### Calculated minimum optical phonon frequency, mean nearest-neighbour distance and density for crystals of four elements

We consider 12 crystals of four elements. Their minimum optical phonon frequency, mean nearest-neighbour distance and density were computed in UPET at the PET-OMat-S level and are listed below.

```
crystal              min. optical phonon at Γ (cm⁻¹)  mean nearest-neighbour distance (Å)  density (g/cm³)
Ge4Te2SeS (P2/m)                              -118.9                                 2.84              5.6
Hf2VMn4W (R-3m)                                121.0                                 2.62             12.0
Ti4Co4NiRu (P4/mmm)                             65.6                                 2.54              7.5
HfMoSiC (R3m)                                  133.5                                 2.30              9.1
Y2ZnSnS6 (P-6m2)                              -100.3                                 2.50              3.8
ZrPd6Si3Ge3 (P-6m2)                           -102.9                                 2.53              8.1
Li2MnCoAs2 (P-4m2)                             118.4                                 2.49              5.2
In2Au2SnSb (R3m)                                18.1                                 2.91              9.2
GeBi2Te2Se2 (I-4m2)                           -121.0                                 2.94              6.8
Al4As2PN (R3m)                                  56.2                                 2.24              3.2
CsBa2PCl2 (P-6m2)                               28.3                                 3.34              3.7
TaGaGeC (P3m1)                                 -57.2                                 2.19              8.5
```

Knowing the minimum optical phonon frequency of a crystal in this table does not tell us much about its density. At the top of the range lies Hf2VMn4W, with a density of 12.0 g/cm³. At the bottom lies Al4As2PN, with 3.2 g/cm³. Negative values in this phonon table should be read as imaginary frequencies. Where such a frequency appears, the structure is not stable in the form given.